Calculations with LDA in VASP gave minimum direct gap, electron affinity and ionisation energy for 7 sheets that contain antimony, as tabulated below. All structures had been relaxed with r2SCAN+D3(BJ) before these calculations.

```
crystal            form  minimum direct gap (eV)  electron affinity (eV)  ionisation energy (eV)
SiSbTe3        2 layers                    0.976                   4.303                     5.0
BiSbTe3        2 layers                    0.499                   4.698                     5.2
Bi4Sb2Te9  single layer                    1.003                   4.693                     5.4
Bi3SbTe6   single layer                    1.082                   4.682                     5.5
BiSbI6         3 layers                    1.951                   4.379                     6.3
YSbI6          2 layers                    2.601                   3.831                     6.4
SbPO4          2 layers                    4.283                   2.559                     6.7
```

The largest minimum direct gap in the table belongs to SbPO4 at 4.283 eV, the smallest to BiSbTe3 at 0.499 eV. Minimum direct gap and ionisation energy tend to rise together: where minimum direct gap is larger, ionisation energy is usually higher. SiSbTe3 and BiSbTe3 run against this tendency. SiSbTe3 has the larger minimum direct gap, 0.976 eV against 0.499 eV, yet its ionisation energy is lower: 5.0 eV against 5.2 eV. The 4 crystals that contain tellurium have a mean minimum direct gap of 0.890 eV. The others average 2.945 eV.